## Table of density of states near the Fermi level and Fermi velocity for crystals with the Heusler structure

We calculated the density of states near the Fermi level and Fermi velocity of 8 crystals with the Heusler structure. The method was SCAN. The program was VASP. The results are collected in the table below. The crystal structures were relaxed before these calculations. This was done with another method, PBE.

| crystal | DOS within 0.2 eV of the Fermi level (states/eV per atom) | mean Fermi velocity (×10⁵ m/s) |
|---|---|---|
| Zn2AgAu | 0.234 | 14.48 |
| Zn2CuAu | 0.234 | 14.01 |
| InAg2Au | 0.269 | 13.34 |
| InNi2Sn | 0.322 | 8.23 |
| Al2CuRh | 0.342 | 8.74 |
| MnNi2Ge | 0.538 | 5.10 |
| Ni2CuSn | 0.544 | 6.29 |
| TaAgRu2 | 1.340 | 2.81 |

There is a tendency in the table. Crystals with a higher density of states near the Fermi level generally show a lower Fermi velocity. It holds for most crystals, but not necessarily for all. Not every crystal follows this trend. Compare Al2CuRh with InNi2Sn. Al2CuRh has the higher density of states near the Fermi level of the two, 0.342 states/eV per atom against 0.322 states/eV per atom. Yet its Fermi velocity is higher, 8.74 ×10⁵ m/s against 8.23 ×10⁵ m/s. Some crystals contain gold. There are 3 of them. On average, their density of states near the Fermi level is 0.246 states/eV per atom. For the others, the average is 0.617 states/eV per atom.